This table gives calculated electron affinity and ionisation energy for 14 sheets that contain tellurium. All values come from PBE calculations that we run in GPAW.

```
crystal        electron affinity (eV)  ionisation energy (eV)
Ge2SnSb6Te12                      4.2                    4.89
BiSb3Te2Se2S2                     4.8                    5.77
Bi2As4Te3Se6                      4.8                    5.53
Sb2Te2O                           3.7                    4.62
PbBi2Te4                          4.4                    5.44
Ge4TeS3                           3.3                    4.50
ZnPbTe2                           4.5                    5.47
Hf4PtTeSeS8                       5.1                    5.37
Sn3TeSe3S2                        5.3                    5.40
PtTeS                             4.4                    4.89
TiSnTeSe2S                        5.5                    5.61
PbTe                              3.4                    4.58
In8TeSe4S3                        4.5                    5.95
GaSb3Te4Se2                       4.3                    4.90
```

Of all the crystals here, In8TeSe4S3 shows the highest ionisation energy, at 5.95 eV, while Ge4TeS3 shows the lowest ionisation energy, at 4.50 eV. The ionisation energy and the electron affinity mostly rise together: a higher ionisation energy usually comes with a larger electron affinity. The trend breaks for In8TeSe4S3 and Sn3TeSe3S2. Although the ionisation energy of In8TeSe4S3 is higher (5.95 eV, compared with 5.40 eV for Sn3TeSe3S2), the electron affinity of In8TeSe4S3 is smaller (4.5 eV, compared with 5.3 eV). ZnPbTe2 and Hf4PtTeSeS8 also break the trend. The ionisation energy of ZnPbTe2 is higher (5.47 eV versus 5.37 eV), yet ZnPbTe2 has a smaller electron affinity, 4.5 eV against 5.1 eV. With an ionisation energy of 5.44 eV for PbBi2Te4 and 5.40 eV for Sn3TeSe3S2, the two crystals are almost equal in this respect, yet the electron affinity is 4.4 eV for PbBi2Te4 and 5.3 eV for Sn3TeSe3S2.